PET-OMat-S calculations in UPET 0.3.1 supplied the mean nearest-neighbour distances of the 20 crystals that contain titanium in the following table. Only the mean atomic mass is not a computed value. It is given by the formula of each crystal.

| crystal | mean atomic mass (u) | mean nearest-neighbour distance (Å) |
|---|---|---|
| Ti2CN (C2/m) | 30 | 2.14 |
| TiCo2PtSi4 (Pm) | 59 | 2.35 |
| Zr2TiTaSi8 (C222) | 53 | 2.61 |
| BaTiIr6Si4 (P6/mmm) | 121 | 2.56 |
| TiW4 (Fmmm) | 157 | 2.75 |
| TiTaMo2 (P4/mmm) | 105 | 2.77 |
| TiZnCu2Se2S2 (C2) | 58 | 2.34 |
| Ti3TaC2 (P6_3/mmc) | 58 | 2.26 |
| Ti2SeS (P2_1/c) | 52 | 2.47 |
| TiCuSn (P6_3mc) | 77 | 2.65 |
| TiTaWSi6 (P2) | 65 | 2.54 |
| Ti4Ir7Ge6 (Im-3m) | 116 | 2.60 |
| HfTiGe2 (Amm2) | 93 | 2.66 |
| Hf2Ti2CN3 (R3m) | 63 | 2.20 |
| Ti3Rh2Mo (P4/mmm) | 74 | 2.68 |
| SrTiBi2O6 (R32) | 65 | 2.08 |
| TiPt7Si5Ge3 (Pm) | 111 | 2.48 |
| ZrTiNb2O8 (Pmm2) | 38 | 2.03 |
| La2TiRuO6 (P4/mmm) | 52 | 2.11 |
| Ti2O3 (Pnma) | 29 | 2.06 |

The mean nearest-neighbour distance ranges from 2.03 Å for ZrTiNb2O8 to 2.77 Å for TiTaMo2. The mean nearest-neighbour distance and the mean atomic mass broadly go together: crystals whose mean nearest-neighbour distance is larger mostly have a higher mean atomic mass. A departure from this is found for Ti2SeS and SrTiBi2O6. Although the mean nearest-neighbour distance of Ti2SeS is larger (2.47 Å versus 2.08 Å), its mean atomic mass is lower (52 u versus 65 u). A further exception is Ti3Rh2Mo: its mean nearest-neighbour distance of 2.68 Å is larger than the 2.56 Å of BaTiIr6Si4, yet its mean atomic mass of 74 u is lower than the 121 u of BaTiIr6Si4. The mean nearest-neighbour distance hardly separates BaTiIr6Si4 (2.56 Å) from TiTaWSi6 (2.54 Å), yet the mean atomic mass does, at 121 u and 65 u.